## Computed band gap and effective hole mass of crystals that contain selenium

This entry records band gap and effective hole mass of 12 crystals that contain selenium. The values were calculated with optB88-vdW, using SIESTA. Before these calculations, the structures had been relaxed with PBE+D3(BJ). Unlike the other columns, the mean atomic mass followed directly from the formula.

| crystal | structure | mean atomic mass (u) | band gap (eV) | hole mass (mₑ) |
|---|---|---|---|---|
| Cu2WSe2S2 | Cmm2 | 76 | 0.919 | 0.750 |
| WSe2 | P6_3/mmc | 114 | 0.883 | 0.794 |
| W3MoSe2S6 | Cm | 83 | 0.802 | 0.667 |
| WSeS | P-3m1 | 98 | 0.757 | 0.735 |
| Sn5Se3S7 | P3m1 | 70 | 0.550 | 0.581 |
| Sn3Se4S2 | Cm | 82 | 0.550 | 0.651 |
| Al4TeSeS2 | P3m1 | 47 | 0.514 | 0.321 |
| MoTeSe | P-6m2 | 101 | 0.479 | 0.849 |
| WMoTe2Se2 | P-6m2 | 115 | 0.410 | 0.653 |
| BiSbTeSe2 | R3m | 123 | 0.396 | 0.121 |
| GaInSe2 | P6_3mc | 86 | 0.370 | 0.122 |
| HfSnSe4 | P-3m1 | 102 | 0.304 | 0.500 |

- The effective hole mass ranged from 0.121 mₑ for BiSbTeSe2 to 0.849 mₑ for MoTeSe.
- On the whole, a larger effective hole mass went with a larger band gap in this table.
- Against this tendency, MoTeSe had a larger effective hole mass than W3MoSe2S6 (0.849 mₑ and 0.667 mₑ) but a smaller band gap (0.479 eV and 0.802 eV).
- A mean effective hole mass of 0.720 mₑ was found for the 5 crystals that contain tungsten, and of 0.449 mₑ for the others.